For 11 crystals of space group Cmmm that contain gallium, the table reports the formation energies. These are calculated values: SIESTA 5.4.2 was used with PBE throughout. The column with the mean atomic mass is derived from the formula of each crystal rather than calculated.

```
crystal    mean atomic mass (u)  formation energy (eV/atom)
NbGaO4                     37.8                     -2.3740
VGaO4                      30.8                     -2.0584
GaCuF4                     34.9                     -2.0373
Sc2GaInN4                  41.3                     -0.9956
LaGa2Pd                    96.2                     -0.7489
Ga3Ni5                     62.8                     -0.3438
Ga4Te3S                    86.7                     -0.3108
Mn2GaB2                    40.2                     -0.3076
Nb2AlGa5                   70.2                     -0.3057
GaIn7                     109.2                      0.0140
Ga4As3N                    64.7                      0.1485
```

In most cases, a crystal whose formation energy is higher also has a mean atomic mass that is higher, although there are exceptions. Not every pair follows the trend. Mn2GaB2, whose formation energy is higher than that of LaGa2Pd (-0.3076 eV/atom versus -0.7489 eV/atom), has a mean atomic mass of 40.2 u, which is lower than the 96.2 u found for LaGa2Pd. With a formation energy of -0.3108 eV/atom for Ga4Te3S and -0.3076 eV/atom for Mn2GaB2, the two are close in this respect. Their mean atomic mass, however, differs clearly, at 86.7 u against 40.2 u.